# Calculated change in volume per atom and distance to the site's neighbours for manganese-doped crystals

The following table gives calculated values of change in volume per atom and distance to the site's neighbours for 11 manganese-doped crystals. All calculations used PET-OMat-S and were run in UPET.

| crystal | crystal structure | defect | change in volume (%) | mean distance to neighbours (Å) |
|---|---|---|---|---|
| Si3N4 | P31c | Mn-doped, cell of 56 atoms | 0.736 | 1.8695 |
| IrO2 | P4_2/mnm | Mn-doped, cell of 24 atoms | -0.141 | 2.0342 |
| MgZnO2 | Cm | Mn-doped, cell of 36 atoms | 0.834 | 2.0765 |
| TaCo2 | cubic Laves | Mn-doped, cell of 24 atoms | 0.540 | 2.3632 |
| Al4CoNi3 | P4/mmm | Mn-doped, cell of 32 atoms | 0.303 | 2.4745 |
| Ti3Al5Co4 | Pm | Mn-doped, cell of 24 atoms | -1.133 | 2.6469 |
| Cd2HgTe2Se | P3m1 | Mn-doped, cell of 24 atoms | -1.317 | 2.6816 |
| Al2Cu | CdI2 type | Mn-doped, cell of 27 atoms | -0.224 | 2.7171 |
| W2B | I4/mcm | Mn-doped, cell of 24 atoms | -1.536 | 2.7265 |
| Ti4Nb3Al9 | P4/mmm | Mn-doped, cell of 32 atoms | -0.827 | 2.8042 |
| Li6ZnCd | R-3m | Mn-doped, cell of 32 atoms | -1.575 | 2.9360 |

The distance to the site's neighbours is largest for Mn-doped Li6ZnCd and smallest for Mn-doped Si3N4, at 2.9360 Å and 1.8695 Å respectively. Crystals with a larger distance to the site's neighbours tend to have a smaller change in volume per atom.

The trend does not hold for every pair. Mn-doped TaCo2 has the larger distance to the site's neighbours (2.3632 Å against 2.0342 Å), yet its change in volume per atom is larger than that of Mn-doped IrO2 (0.540 % against -0.141 %). Mn-doped Cd2HgTe2Se and Mn-doped Al2Cu have nearly the same distance to the site's neighbours, 2.6816 Å and 2.7171 Å, but clearly different changes in volume per atom: -1.317 % and -0.224 %.